Below you will find volumes per atom of 18 crystals of space group P2/m. The numbers come from rev-vdW-DF2 calculations run in VASP 6.6.1. Mean atomic mass is listed for reference only. It comes from the formula, not from the calculations.

```
crystal,mean atomic mass (u),volume per atom (Å³)
HfTaTe4,145,28.1
PtSnTe4,137,27.9
ZrHfTe2Se2,114,27.7
GeSnSb8Se14,95,26.6
MgCdSn2Se4,86,24.8
PtSnSe4,105,23.3
HfCrTe2S2,92,23.2
HfSnS4,71,22.6
Zr2TiWSe8,87,22.6
PtSnS4,74,20.7
TaPt2SnS8,79,20.2
Pt2Se3S,110,20.2
Mn2TeSeS2,63,19.9
TaPtS4,84,19.7
ZrMoS4,53,19.4
Ti2TaReS8,60,18.9
TaV2ReS8,60,17.8
CrPtS4,63,17.5
```

In most cases a higher mean atomic mass goes along with a larger volume per atom. Pt2Se3S goes against this: its mean atomic mass is higher than that of MgCdSn2Se4 (110 u against 86 u), yet its volume per atom is smaller (20.2 Å³ against 24.8 Å³). The volume per atom is largest for HfTaTe4, at 28.1 Å³, and smallest for CrPtS4, at 17.5 Å³.